# Calculated density of states near the Fermi level and distance to the site's neighbours of point defects in crystals that contain nitrogen

The density of states near the Fermi level and distance to the site's neighbours were calculated for 14 point defects in crystals that contain nitrogen. The method is r2SCAN. The program is GPAW 26.7.0.

\begin{tabular}{lrrrr}
\hline
crystal & crystal structure & defect & DOS within 0.4 eV of the Fermi level (states/eV per atom) & mean distance to neighbours (Å) \\
\hline
CaN2 & I4/mmm & 25\% C & 0.35 & 1.21 \\
AlBPN & Pmm2 & 25\% C & 0.12 & 1.67 \\
Nb3MoN4 & P-6m2 & 25\% C & 0.33 & 2.18 \\
ZrHf2Ti2N5 & Imm2 & 20\% C & 0.34 & 2.20 \\
HfTi2N3 & P-3m1 & 25\% Mo & 0.44 & 2.20 \\
HfTi4VN6 & P3m1 & 16.7\% O & 0.47 & 2.22 \\
ZrN & rock salt & 25\% Nb & 0.40 & 2.27 \\
ZrHfN2 & P-6m2 & 25\% C & 0.24 & 2.28 \\
Zr3HfTi2N6 & Amm2 & 16.7\% O & 0.37 & 2.29 \\
W3Mo5N8 & P3m1 & 12.5\% O & 0.43 & 2.29 \\
Hf4CN3 & Cmmm & 25\% Zr & 0.26 & 2.30 \\
ZrHfCN & R3m & 25\% O & 0.24 & 2.37 \\
Zr3HfN4 & Cmmm & 25\% P & 0.31 & 2.52 \\
Hf3Ti2MoN6 & Pm & 16.7\% Cl & 0.33 & 2.58 \\
\hline
\end{tabular}

The density of states near the Fermi level ranges from 0.12 states/eV per atom for AlBPN with 25% C to 0.47 states/eV per atom for HfTi4VN6 with 16.7% O. There is no clear link between the distance to the site's neighbours and the density of states near the Fermi level here.